Here are 7 crystals of the CsCl type that contain niobium, each with its lattice parameter a and maximum zone-centre phonon frequency without LO shift. None of these numbers is measured. They come from PET-OMat-S calculations that I ran in UPET 0.3.1.

| crystal | a (Å) | max. phonon at Γ, no LO shift (cm⁻¹) |
|---|---|---|
| NbCu | 3.13 | 165 |
| NbV | 3.17 | 233 |
| NbRu | 3.18 | 130 |
| NbMo | 3.23 | 249 |
| NbW | 3.25 | 229 |
| TiNb | 3.27 | 210 |
| TaNb | 3.32 | 191 |

The largest lattice parameter a in the table belongs to TaNb, at 3.32 Å, and the smallest to NbCu, at 3.13 Å. In this table I find no clear connection between the lattice parameter a and the maximum zone-centre phonon frequency without LO shift.